Films with (001) faces that contain silicon, density of states near the Fermi level and work function

We ran PBEsol calculations in CP2K for 6 films with (001) faces that contain silicon. The table gives the resulting density of states near the Fermi level and work function for each of them. The structures used here come from an earlier relaxation with PBE.

```
crystal,crystal structure,film,DOS within 0.2 eV of the Fermi level (states/eV per atom),work function (eV)
Ni3Si2Ge(001),–,"8 Å, Ge at the surface",0.4,4.65
NiSi(001),P2_13,6.8 Å,0.4,4.78
TiSi(001),Pnma,10.0 Å,0.9,4.20
Ta3SiGe5(001),C2,20.3 Å,0.5,4.73
CoMoSi(001),Pnma,10.4 Å,0.9,4.51
ZrVSi(001),P4/nmm,14.5 Å,0.9,3.01
```

The density of states near the Fermi level and the work function tend to move in opposite directions: where the density of states near the Fermi level is higher, the work function is usually smaller. An exception: Ta3SiGe5(001) has a density of states near the Fermi level of 0.5 states/eV per atom and Ni3Si2Ge(001) one of 0.4 states/eV per atom, so the density of states near the Fermi level of Ta3SiGe5(001) is higher. Even so, the work function of Ta3SiGe5(001) (4.73 eV) is larger than that of Ni3Si2Ge(001) (4.65 eV). Of all crystals here, ZrVSi(001) comes out with the smallest work function, 3.01 eV. At the other end is NiSi(001), with 4.78 eV.